Table of calculated elastic constant C11, elastic constant C12 and transverse speed of sound for crystals of space group R-3m

Calculations with SevenNet-l3i5, carried out in SevenNet, provided the elastic constant C11, elastic constant C12 and transverse speed of sound of the 9 crystals of space group R-3m given in the table.

| crystal | C11 (GPa) | C12 (GPa) | transverse speed of sound (km/s) |
|---|---|---|---|
| Hf5SiN8 | 324.3 | 161 | 2.60 |
| AlGa4N5 | 418.4 | 143 | 3.94 |
| Co6Cu | 290.9 | 112 | 2.84 |
| Ge3Sn3N8 | 317.4 | 108 | 3.89 |
| LiAlO2 | 368.0 | 97 | 5.25 |
| MgPtO2 | 143.7 | 74 | 2.32 |
| Al2BiP | 100.6 | 46 | 2.08 |
| Zr2TeS3 | 55.6 | 24 | 1.99 |
| Cs4NbTlBr12 | 11.4 | 5 | 0.89 |

The transverse speed of sound ranges from 0.89 km/s for Cs4NbTlBr12 to 5.25 km/s for LiAlO2. In general, a higher elastic constant C11 is accompanied by a higher transverse speed of sound. Counter to this tendency, the transverse speed of sound of Hf5SiN8 (2.60 km/s) is lower than that of Co6Cu (2.84 km/s), even though the elastic constant C11 of Hf5SiN8 is higher (324.3 GPa vs 290.9 GPa).